**Effective electron mass, band gap and effective hole mass of crystals of four elements**

We calculated effective electron mass, band gap and effective hole mass for 7 crystals of four elements. The method was rSCAN, and the program was Quantum ESPRESSO 7.5. These calculations start from structures already relaxed with r2SCAN. The mean atomic mass column is derived from the formula alone.

| crystal | electron mass (mₑ) | band gap (eV) | mean atomic mass (u) | hole mass (mₑ) |
|---|---|---|---|---|
| HfTi2SiO8 (Pm) | 1.11 | 2.2 | 36 | 1.875 |
| Mg2ZnCdO4 (P3m1) | 0.30 | 1.2 | 36 | 1.093 |
| BaCaTi2O6 (Amm2) | 0.72 | 2.6 | 37 | 1.282 |
| TaNb2VO10 (Pm) | 1.99 | 1.3 | 41 | 2.150 |
| Zr2HfSiO8 (Pm) | 0.72 | 3.3 | 43 | 2.139 |
| ScAg3Cl4F2 (I4/mmm) | 0.58 | 3.0 | 55 | 2.117 |
| CsKPtC2 (P2/m) | 0.25 | 0.7 | 78 | 0.397 |

The effective hole mass and the effective electron mass tend to rise together. Zr2HfSiO8 and HfTi2SiO8 go against the tendency. The effective hole mass is larger for Zr2HfSiO8, at 2.139 mₑ against 1.875 mₑ. Its effective electron mass is still smaller, at 0.72 mₑ against 1.11 mₑ. Consider TaNb2VO10 and Zr2HfSiO8. Their effective hole mass is almost equal, at 2.150 mₑ and 2.139 mₑ. Their effective electron mass is not, at 1.99 mₑ and 0.72 mₑ.